### Young's modulus, bulk modulus and volume per atom of crystals of space group I2_12_12_1

In this experiment 8 crystals of space group I2_12_12_1 were calculated with MACE-MPA-0 in MACE, and their Young's modulus, bulk modulus and volume per atom are set out below.

| crystal | Young's modulus (GPa) | bulk modulus (GPa) | volume per atom (Å³) |
|---|---|---|---|
| GeSeS | 32 | 20.95 | 26.923 |
| ZnSiBiSb | 41 | 47.05 | 29.716 |
| SiGePbC | 58 | 68.34 | 19.246 |
| MgGeAsP | 59 | 64.06 | 23.803 |
| LaTiSe2N | 65 | 80.79 | 20.144 |
| ZnSiSbP | 67 | 65.25 | 23.499 |
| MgZnGeO4 | 100 | 104.43 | 12.628 |
| ZrHfSiN4 | 186 | 154.04 | 12.647 |

The largest volume per atom belongs to ZnSiBiSb (29.716 Å³) and the smallest to MgZnGeO4 (12.628 Å³). The bulk modulus and the volume per atom broadly run against each other: crystals whose bulk modulus is higher mostly have a smaller volume per atom. The tendency fails for ZnSiBiSb relative to GeSeS: the bulk modulus is higher for ZnSiBiSb (47.05 GPa, as against 20.95 GPa), whereas the volume per atom is larger (29.716 Å³, as against 26.923 Å³).